Crystals of space group C2/m that contain nitrogen: formation energy, density and mean nearest-neighbour distance

The formation energy, density and mean nearest-neighbour distance shown below were not measured but calculated, with PBEsol in VASP 6.6.1, for 18 crystals of space group C2/m that contain nitrogen. The values of mean atomic mass are not outcomes of the calculations but follow from the formula of each crystal.

| crystal | mean atomic mass (u) | formation energy (eV/atom) | density (g/cm³) | mean nearest-neighbour distance (Å) |
|---|---|---|---|---|
| AlIn3N4 | 53.4 | -0.14 | 7.66 | 2.16 |
| ScAlIn2N4 | 44.7 | -0.69 | 6.63 | 2.17 |
| Bi4NClO4 | 94.9 | -0.85 | 8.99 | 2.30 |
| Nb2MoN3 | 54.0 | -0.92 | 8.65 | 2.14 |
| Sr2HfSnN4 | 66.1 | -0.94 | 7.70 | 2.33 |
| Y2Al4GaInN8 | 36.4 | -1.00 | 5.76 | 2.11 |
| Al10GaInN12 | 25.9 | -1.11 | 4.91 | 2.00 |
| Hf2SiN3 | 71.2 | -1.23 | 11.48 | 2.04 |
| YSc2AlInN5 | 39.1 | -1.36 | 5.62 | 2.18 |
| ZrNb4N5 | 53.3 | -1.37 | 8.23 | 2.17 |
| Ti5SnN6 | 36.8 | -1.37 | 6.20 | 2.13 |
| Y6Sc4GaInN12 | 44.4 | -1.54 | 5.71 | 2.25 |
| Sc9AlIn2N12 | 34.6 | -1.62 | 5.12 | 2.20 |
| LaSc6GaN8 | 36.9 | -1.64 | 5.13 | 2.15 |
| Zr4Nb3N7 | 53.0 | -1.65 | 7.81 | 2.20 |
| Sc5InN6 | 35.3 | -1.70 | 5.13 | 2.22 |
| Ti5NbN6 | 34.7 | -1.84 | 6.06 | 2.10 |
| ZrHfTi2N4 | 52.7 | -1.93 | 8.35 | 2.16 |

The density and the mean atomic mass generally go up together here: where the density is higher, the mean atomic mass is usually higher too. An exception can be found in Ti5NbN6 and LaSc6GaN8. With 6.06 g/cm³, Ti5NbN6 has a higher density than LaSc6GaN8 with 5.13 g/cm³, yet its mean atomic mass (34.7 u) is lower than the mean atomic mass of LaSc6GaN8 (36.9 u). Although the atoms of LaSc6GaN8 are heavier, it is the less dense of the two. This is because they take up more room, with a volume per atom of 11.94 Å³ against 9.51 Å³ for Ti5NbN6, and density is the mean atomic mass divided by the volume per atom.